For 6 crystals of space group Pmm2, the density of states near the Fermi level and Fermi velocity below were calculated with LDA in SIESTA 5.4.2. The structures had been relaxed beforehand with a different method, r2SCAN. The mean atomic mass follows directly from the formula and is not a calculated value.

```
crystal   DOS within 0.2 eV of the Fermi level (states/eV per atom)  mean Fermi velocity (×10⁵ m/s)  mean atomic mass (u)
PtIrW2                                                         0.49                            5.44                188.75
Cu2AgPt                                                        0.35                            6.92                107.51
AlGaBiN                                                        0.35                            7.35                 79.92
HfNbN2                                                         0.54                            3.34                 74.85
TiNbN2                                                         0.61                            2.82                 42.20
CoNiSiGe                                                       0.51                            3.25                 54.59
```

Where the Fermi velocity is higher, the density of states near the Fermi level tends to be lower. HfNbN2 and CoNiSiGe go against it. Although the Fermi velocity of HfNbN2 (3.34 ×10⁵ m/s) is higher than that of CoNiSiGe (3.25 ×10⁵ m/s), its density of states near the Fermi level (0.54 states/eV per atom) is higher than the 0.51 states/eV per atom of CoNiSiGe. The Fermi velocity ranges from 2.82 ×10⁵ m/s for TiNbN2 to 7.35 ×10⁵ m/s for AlGaBiN.